**The Young's modulus, longitudinal speed of sound, density and transverse speed of sound of crystals that contain silicon**

We look at 10 crystals that contain silicon in this table. The columns hold the Young's modulus, longitudinal speed of sound, density and transverse speed of sound. Every value was calculated with UPET using PET-OMAD-S.

| crystal | structure | Young's modulus (GPa) | longitudinal speed of sound (km/s) | density (g/cm³) | transverse speed of sound (km/s) |
|---|---|---|---|---|---|
| Pt6Si2Ge | Cmcm | 158 | 4.315 | 15.318 | 1.94 |
| Pt4Si3Ge | Cmc2_1 | 164 | 4.517 | 12.804 | 2.18 |
| Ta2SiGe | Immm | 169 | 4.656 | 12.057 | 2.29 |
| Ta5Pt3Si8 | Pm | 155 | 4.660 | 11.916 | 2.19 |
| Ta2Nb2Si3Ge | Pm | 167 | 5.266 | 9.190 | 2.60 |
| ScZrNi4Si4 | Cmmm | 170 | 6.410 | 5.955 | 3.29 |
| W3SiO8 | Immm | 237 | 6.465 | 9.663 | 3.00 |
| W2MoSi6 | C222 | 334 | 6.673 | 8.780 | 3.92 |
| SiSn3O8 | Immm | 238 | 7.079 | 6.414 | 3.78 |
| NbV4Si3 | I4/mcm | 260 | 7.391 | 5.899 | 4.18 |

The density and the transverse speed of sound tend to move in opposite directions in this table. A crystal with a higher density will most often have a lower transverse speed of sound. A few may break the pattern. The trend does not hold for every pair. Compare W2MoSi6 with ScZrNi4Si4. The density of W2MoSi6 is 8.780 g/cm³, that of ScZrNi4Si4 is 5.955 g/cm³. But the transverse speed of sound of W2MoSi6 is higher, at 3.92 km/s against 3.29 km/s.